Computed distance to the site's neighbours and change in volume per atom, point defects in crystals that contain hafnium

Calculations with r2SCAN+D3(BJ) in VASP 6.6.1 gave the distance to the site's neighbours and change in volume per atom shown below for 11 point defects in crystals that contain hafnium.

\begin{tabular}{lrrrr}
\hline
crystal & crystal structure & defect & mean distance to neighbours (Å) & change in volume (\%) \\
\hline
Hf3Se5S & P3m1 & Br-doped, cell of 36 atoms & 2.7786 & -0.2 \\
Hf3SeS5 & P3m1 & Cl-doped, cell of 36 atoms & 2.6462 & -0.3 \\
HfTiSe4 & P-3m1 & 25\% Cl & 2.6142 & -4.6 \\
ZrHfSe2S2 & P-3m1 & V-doped, cell of 24 atoms & 2.4581 & -2.9 \\
ZrHfSeS3 & P3m1 & Te-doped, cell of 24 atoms & 2.8744 & 3.3 \\
HfSiTe & P4/nmm & 25\% Zr & 2.8529 & 0.1 \\
Hf2TeSe3 & P-3m1 & 8.33\% Nb & 2.6905 & -1.4 \\
ZrHf3Te4Se4 & P3m1 & Sb-doped, cell of 36 atoms & 2.8855 & -0.5 \\
ZrHfTe2S2 & Pm & 25\% As & 2.6162 & -0.7 \\
Hf2TeSe2S & P3m1 & 11.1\% Cl & 2.7223 & -0.1 \\
HfS2 & CdI2 type & Si-doped, cell of 27 atoms & 2.7329 & -1.5 \\
\hline
\end{tabular}

Sb-doped ZrHf3Te4Se4 has the largest distance to the site's neighbours in the table, 2.8855 Å, and V-doped ZrHfSe2S2 the smallest, 2.4581 Å. Crystals with a larger change in volume per atom mostly have a larger distance to the site's neighbours as well. The tendency does not hold for Cl-doped Hf3SeS5 and Si-doped HfS2. Although Cl-doped Hf3SeS5 has the larger change in volume per atom, -0.3 % against -1.5 %, its distance to the site's neighbours of 2.6462 Å is smaller than the 2.7329 Å of Si-doped HfS2.